Below are the density of states near the Fermi level, work function and surface energy of 12 films with (111) faces. All values were calculated with PBEsol using GPAW 26.7.0.

| crystal | crystal structure | film | DOS within 0.2 eV of the Fermi level (states/eV per atom) | work function (eV) | surface energy (J/m²) |
|---|---|---|---|---|---|
| TiPt3(111) | Cu3Au type | 9.0 Å | 0.5 | 5.355 | 2.007 |
| IrSn2(111) | fluorite | 7.3 Å | 0.5 | 4.452 | 0.827 |
| TiAl3(111) | Cu3Au type | 6.8 Å | 0.6 | 4.586 | 1.235 |
| TiZn3(111) | Cu3Au type | 13.4 Å | 0.8 | 3.991 | 1.619 |
| W(111) | Pm-3n | 8.4 Å | 0.9 | 4.498 | 3.894 |
| Ta(111) | bcc | 6.6 Å | 1.1 | 3.862 | 3.048 |
| Nb(111) | bcc | 3.8 Å | 1.2 | 3.922 | 2.720 |
| Ir(111) | fcc | 6.6 Å | 1.3 | 5.503 | 2.733 |
| AuPd3(111) | Cu3Au type | 4.5 Å | 1.6 | 5.432 | 1.514 |
| Sc3Sn(111) | Cu3Au type | 7.7 Å | 1.7 | 3.736 | 1.207 |
| NbCo3(111) | Cu3Au type | 4.1 Å | 1.9 | 4.774 | 2.891 |
| Pd(111) | fcc | 20.1 Å | 2.2 | 5.397 | 1.669 |

Across the table, knowing the density of states near the Fermi level of a crystal says little about its work function. With 5.503 eV, Ir(111) has the largest work function listed, while Sc3Sn(111) has the smallest at 3.736 eV.